# The elastic constant C13, minimum direct gap, elastic constant C11 and longitudinal speed of sound of crystals of space group R-3m that contain fluorine

What follows is a table of 15 crystals of space group R-3m that contain fluorine together with their elastic constant C13, minimum direct gap, elastic constant C11 and longitudinal speed of sound. The values are not measured but calculated, using PBEsol as implemented in VASP 6.6.1.

| crystal | C13 (GPa) | minimum direct gap (eV) | C11 (GPa) | longitudinal speed of sound (km/s) |
|---|---|---|---|---|
| LaOF | 83.4 | 4.242 | 196 | 5.56 |
| NaScF4 | 36.5 | 6.284 | 133 | 5.82 |
| LuTeF | 31.1 | 0.723 | 109 | 3.59 |
| BaSrF4 | 48.9 | 6.761 | 103 | 4.73 |
| BaSiF6 | 32.1 | 7.640 | 102 | 4.67 |
| RbYF4 | 31.2 | 7.162 | 99 | 4.68 |
| BaTiF6 | 29.6 | 4.588 | 99 | 4.56 |
| BaGeF6 | 31.0 | 5.797 | 96 | 4.35 |
| BaSnF6 | 28.8 | 4.921 | 90 | 4.07 |
| CsYF4 | 32.1 | 7.151 | 88 | 4.36 |
| BaPbF6 | 28.3 | 2.969 | 81 | 3.61 |
| Cs2Cd2Br3F3 | 26.4 | 0.694 | 72 | 3.58 |
| KAsF6 | 8.8 | 4.979 | 30 | 2.97 |
| Cs2HF | 12.0 | 3.361 | 28 | 2.62 |
| KAuF6 | 8.8 | 2.160 | 27 | 2.39 |

A tendency can be seen between the two properties, in that a higher longitudinal speed of sound usually comes with a higher elastic constant C13. Compare BaTiF6 and LuTeF. Although the longitudinal speed of sound of BaTiF6 is higher (4.56 km/s against 3.59 km/s), its elastic constant C13 (29.6 GPa) is lower than the 31.1 GPa of LuTeF. The highest longitudinal speed of sound in the table belongs to NaScF4 and the lowest to KAuF6, the two values being 5.82 km/s and 2.39 km/s.